The table below lists the maximum gap near the Fermi level, change in volume per atom and distance to the site's neighbours of 8 point defects in crystals that contain titanium, calculated with LDA in GPAW 26.7.0.

| crystal | crystal structure | defect | max. gap near the Fermi level (eV) | change in volume (%) | mean distance to neighbours (Å) |
|---|---|---|---|---|---|
| Mg2TiO4 | spinel | 12.5% Cl | 3.109 | 8.400 | 2.400 |
| TiO2 | Pnma | 25% Sb | 2.449 | 6.443 | 2.003 |
| HfTi3O8 | C222 | V-doped, cell of 36 atoms | 2.082 | -0.514 | 1.909 |
| Sr2TiO4 | I4/mmm | 12.5% Se | 1.727 | 23.428 | 2.878 |
| TiSiO4 | Cmmm | Ta-doped, cell of 24 atoms | 1.171 | 1.685 | 1.956 |
| KLaTi2O6 | P4/mmm | 16.7% N | 1.129 | 2.003 | 1.924 |
| BaTiO3 | Amm2 | 25% Ni, +1% biaxial strain in the (001) plane | 0.820 | -1.750 | 1.942 |
| TiGeC2 | P6_3mc | In-doped, cell of 32 atoms | 0.659 | 1.920 | 2.165 |

There is a general tendency for the distance to the site's neighbours to be larger in crystals with a larger change in volume per atom. The tendency does not hold for KLaTi2O6 with 16.7% N and Ta-doped TiSiO4: with 2.003 % the change in volume per atom of KLaTi2O6 with 16.7% N is larger than the 1.685 % of Ta-doped TiSiO4, while the distance to the site's neighbours of KLaTi2O6 with 16.7% N, 1.924 Å, is smaller than that of Ta-doped TiSiO4, 1.956 Å.